**Table of elastic constant C33 and Young's modulus for crystals that contain aluminium**

This table contains calculated elastic constant C33 and Young's modulus for 7 crystals that contain aluminium. Method: PET-OMat-S. Code: UPET.

```
crystal              C33 (GPa)  Young's modulus (GPa)
Al4CoRh2Ru (P4mm)       330.46                    270
AlGa4Sb3As2 (R3m)       104.40                     75
ScAlBr6 (R-3)            61.91                     47
Al2Ga3In3As8 (P3m1)     117.63                     79
Al3NiCuRu (P4mm)        205.21                    196
Al4CoNi2Ag (P4/mmm)     152.95                    139
Al3BiSbAs (P3m1)        102.41                     71
```

Sorting the table by elastic constant C33 or by Young's modulus yields identical orders.